In this example we computed the maximum shift of a host atom and defect formation energy of 13 lithium interstitials. Every calculation used PBE and was run in the unnamed plane-wave code.

\begin{tabular}{lrrrr}
\hline
crystal & crystal structure & defect & max. shift of a host atom (Å) & defect formation energy (eV) \\
\hline
GaCuTe2 & I-42d & Li interstitial, cell of 33 atoms & 0.141 & -0.233 \\
MgZnO2 & Cmmm & Li interstitial, cell of 33 atoms & 0.306 & 0.221 \\
GaInCdSe4 & I-4 & Li interstitial, cell of 36 atoms & 0.161 & -0.966 \\
NaLiTaNbO6 & R3 & Li interstitial, cell of 41 atoms & 0.439 & -0.413 \\
YScSi2O7 & C2 & Li interstitial, cell of 34 atoms & 0.274 & 1.356 \\
Si9C & I-4m2 & Li interstitial, cell of 51 atoms & 0.182 & -0.008 \\
Ca2Mg4AsN3 & Cm & Li interstitial, cell of 51 atoms & 0.412 & 0.620 \\
Zn5CdO6 & P3m1 & Li interstitial, cell of 37 atoms & 0.194 & -0.457 \\
VS2O8 & R3 & Li interstitial, cell of 34 atoms & 0.253 & -4.839 \\
Si2GeO6 & C2 & Li interstitial, cell of 37 atoms & 0.564 & -0.081 \\
ZnS & wurtzite & Li interstitial, cell of 37 atoms & 0.134 & 1.002 \\
MoSi2 & P6\_222 & Li interstitial, cell of 28 atoms & 0.293 & 4.524 \\
SiGeSn2O8 & Cmm2 & Li interstitial, cell of 25 atoms & 0.137 & -0.548 \\
\hline
\end{tabular}

The maximum shift of a host atom was largest for the Li interstitial in Si2GeO6 at 0.564 Å and smallest for the Li interstitial in ZnS at 0.134 Å. We looked for a trend between the maximum shift of a host atom and the defect formation energy and did not find one in this table.

We kept every defect neutral, and we calculated the defect energies for atoms exchanged with the pure elements.